For 9 point defects in crystals that contain phosphorus, the change in volume per atom, substitution energy and distance to the site's neighbours were calculated in the unnamed code with r2SCAN, and the table collects the results.

```
crystal      crystal structure                      defect  change in volume (%)  substitution energy (eV)  mean distance to neighbours (Å)
Al2In2PN3                   Cm   O-doped, cell of 32 atoms                 1.115                     -2.02                            1.835
NbP                     I4_1md  Zr-doped, cell of 36 atoms                 0.949                     -0.32                            2.598
CaCuP                 P6_3/mmc  Au-doped, cell of 24 atoms                 1.816                      0.03                            2.445
In3AgP2Te2               P-4m2   S-doped, cell of 32 atoms                 1.030                      0.11                            2.666
Li2MnCoP2                P-4m2  Zn-doped, cell of 48 atoms                 0.602                      1.05                            2.369
Al5GaAs3P3                P3m1  Zn-doped, cell of 48 atoms                -0.121                      1.42                            2.420
GaInAsP                    R3m  Ge-doped, cell of 28 atoms                 0.905                      1.82                            2.524
Ca3As2P                  P-62m  Li-doped, cell of 36 atoms                -0.755                      2.05                            2.977
Al4Ga4As3P5                 Cm   C-doped, cell of 32 atoms                -3.131                      2.79                            2.034
```

Where the substitution energy was higher, the change in volume per atom was usually smaller. This did not hold for Au-doped CaCuP and O-doped Al2In2PN3. Au-doped CaCuP had a higher substitution energy (0.03 eV, against -2.02 eV for O-doped Al2In2PN3), and yet its change in volume per atom was larger: 1.816 % against 1.115 %. C-doped Al4Ga4As3P5 had the highest substitution energy, 2.79 eV, and O-doped Al2In2PN3 the lowest, -2.02 eV. Across the table, the 4 crystals that contain arsenic had a mean substitution energy of 2.02 eV, and the others one of -0.23 eV.